Tabulated minimum optical phonon frequency and static permittivity of crystals that contain tin

Listed below are 14 crystals that contain tin together with their minimum optical phonon frequency and static permittivity, as calculated with PBE using VASP.

```
crystal    structure  min. optical phonon at Γ (cm⁻¹)  static relative permittivity
SnSiO4            Cc                               79                          4.53
SnSiO4            P2                               42                          6.95
SnCO4            I-4                              148                          7.60
K2SnAs2S6        P-3                               55                         12.31
TiGe2SnO6        R3m                               65                         31.75
SrSnO3          Cmcm                               86                         13.34
GeSnC14        P-4m2                              220                          7.89
GeSnN2           R3m                               90                         11.18
TiSnO4          Pnc2                              143                         22.76
HfSn3O8           P2                              119                         14.95
Sr2TiSnO6       P4mm                             -105                         44.87
SnO2          P3_221                               94                          7.60
Si5GeSnC5         R3                              140                         12.83
ZnSnO3           R-3                              105                         15.92
```

Of all entries, GeSnC14 shows the highest minimum optical phonon frequency and Sr2TiSnO6 the lowest, with values of 220 cm⁻¹ and -105 cm⁻¹. Within this set, the static permittivity does not follow the minimum optical phonon frequency in any clear way. The mean minimum optical phonon frequency is 169 cm⁻¹ among the 3 crystals that contain carbon and 70 cm⁻¹ among the others. In the phonon table, negative frequencies denote imaginary modes. An imaginary mode shows that the structure is not stable in this form.